We calculated the electron affinity, mean nearest-neighbour distance and ionisation energy of 10 films with (0001) faces with PBEsol in VASP. The results are collected in the table.

```
crystal          crystal structure                     film  electron affinity (eV)  mean nearest-neighbour distance (Å)  ionisation energy (eV)
Sc2Al8O15(0001)                  –  11 Å, Sc at the surface                     1.0                                1.851                    3.03
Gd2O3(0001)                   R-3c                    7.5 Å                     1.3                                2.182                    3.28
Al2O3(0001)                   R-3c                   13.0 Å                     1.7                                1.817                    6.60
Lu2O3(0001)                  P-3m1                   11.3 Å                     2.7                                2.197                    6.72
CaPb2Sb2(0001)                   –   8 Å, Pb at the surface                     3.2                                3.096                    3.24
LaCl3(0001)                 P6_3/m                    4.3 Å                     3.4                                2.772                    8.26
CO2(0001)                   P3_121                    6.1 Å                     4.2                                1.319                    9.21
Lu2S3(0001)                   R-3c                    9.0 Å                     4.7                                2.605                    7.03
ZnSnO3(0001)                   R-3                   18.7 Å                     5.2                                2.005                    6.92
GeO2(0001)                  P3_221                    5.7 Å                     6.1                                1.700                    8.15
```

The electron affinity ranges from 1.0 eV for Sc2Al8O15(0001) to 6.1 eV for GeO2(0001). In general, the ionisation energy is higher where the electron affinity is larger. The tendency fails for ZnSnO3(0001) and LaCl3(0001). Although ZnSnO3(0001) has the larger electron affinity, 5.2 eV against 3.4 eV, its ionisation energy of 6.92 eV is lower than the 8.26 eV of LaCl3(0001).